Below are 15 films with (110) faces that contain gold. For each one, the table gives work function and density of states near the Fermi level. The values come from PBE calculations in CP2K. The crystal structures were relaxed beforehand with PBEsol.

```
crystal,crystal structure,film,work function (eV),DOS within 0.2 eV of the Fermi level (states/eV per atom)
MgCdAu2(110),–,"9 Å, Cd at the surface",4.46,0.33
Mg5Au2Rh3(110),–,"11 Å, Au at the surface",4.17,0.43
MgZnAu2(110),–,"9 Å, Zn at the surface",4.66,0.36
Li3Au(110),Fm-3m,11.0 Å,3.28,0.39
AuPt(110),P4/mmm,5.9 Å,5.62,0.91
Ni2AuSn(110),Heusler,6.5 Å,4.86,0.64
CuAu(110),P4/mmm,16.0 Å,4.99,0.32
AuPd(110),P4/mmm,6.0 Å,5.34,1.10
MgAu(110),–,"9 Å, Mg at the surface",4.07,0.35
AgAu5(110),C2/m,8.2 Å,4.89,0.31
Au(110),fcc,17.3 Å,5.04,0.28
Ti2CuAu(110),P4mm,6.8 Å,4.38,1.03
VZn2Au(110),P4/mmm,3.9 Å,4.42,0.67
InAu(110),–,"10 Å, Au at the surface",4.70,0.34
YMgAu2(110),–,"9 Å, Y at the surface",3.03,0.54
```

In this table, density of states near the Fermi level and work function show no clear relation. The highest density of states near the Fermi level in the table belongs to AuPd(110). The lowest belongs to Au(110).